**Calculated values of density, Fermi velocity and lattice parameter a for crystals of space group P4/nmm**

Calculations with rev-vdW-DF2, performed in CP2K, yield the density, Fermi velocity and lattice parameter a of the 6 crystals of space group P4/nmm listed below. Mean atomic masses are included for reference. They are fixed by the formula and are not calculated quantities.

| crystal | mean atomic mass (u) | density (g/cm³) | mean Fermi velocity (×10⁵ m/s) | a (Å) |
|---|---|---|---|---|
| ZrS | 61.64 | 5.73 | 4.858 | 3.61 |
| ZrAg | 99.55 | 8.26 | 4.723 | 3.48 |
| TaAg | 144.41 | 13.41 | 4.095 | 3.41 |
| TiAu | 122.42 | 12.10 | 3.976 | 3.33 |
| TiAg | 77.87 | 7.62 | 3.879 | 3.24 |
| TiCu | 55.71 | 6.48 | 3.738 | 3.12 |

Each crystal occupies the same position in the ranking by lattice parameter a as in the ranking by Fermi velocity. In the series TiCu 3.738 ×10⁵ m/s, TiAg 3.879 ×10⁵ m/s, TiAu 3.976 ×10⁵ m/s, a single element is replaced by the next one down its group, and the Fermi velocity rises at each step.